This table collects revPBE+D3 results for the volume per atom and density of 6 crystals that contain oxygen. I performed the calculations with VASP 6.6.1. The column of mean atomic masses reflects only the composition given by each formula, not the calculations.

```
crystal,structure,volume per atom (Å³),mean atomic mass (u),density (g/cm³)
Al2O3,R-3,9.0,20,3.8
MgO2,Pa-3,9.8,19,3.2
Cu2O,Pn-3m,13.3,48,6.0
BaTiO3,P4mm,13.3,47,5.8
WO3,P4/nmm,14.3,58,6.7
BiClO,P4/nmm,19.4,87,7.4
```

Sorting the crystals by mean atomic mass gives exactly the same order as sorting them by density. The density ranges from 3.2 g/cm³ for MgO2 to 7.4 g/cm³ for BiClO.